# Films with (10-10) faces: calculated surface energy and mean nearest-neighbour distance

We calculated the surface energy and mean nearest-neighbour distance of 8 films with (10-10) faces with MEAM as implemented in LAMMPS 22 Jul 2025, and the table that follows reports the values obtained.

```
crystal        crystal structure    film  surface energy (J/m²)  mean nearest-neighbour distance (Å)
CoPt(10-10)                 R-3m   4.7 Å                   2.50                                 2.44
Ni(10-10)                    hcp  12.7 Å                   1.67                                 2.46
NiPd(10-10)                P-3m1   4.7 Å                   1.28                                 2.48
CoPd(10-10)                 R-3m   3.8 Å                   1.90                                 2.50
Al3Pt2(10-10)              P-3m1  11.0 Å                   1.55                                 2.54
Pt(10-10)                    hcp  12.0 Å                   1.66                                 2.67
Ti(10-10)                 P6/mmm   6.6 Å                   2.79                                 2.71
Zr(10-10)                    hcp  13.8 Å                   2.16                                 3.15
```

Across this table, the mean nearest-neighbour distance and the surface energy show no clear relation to each other.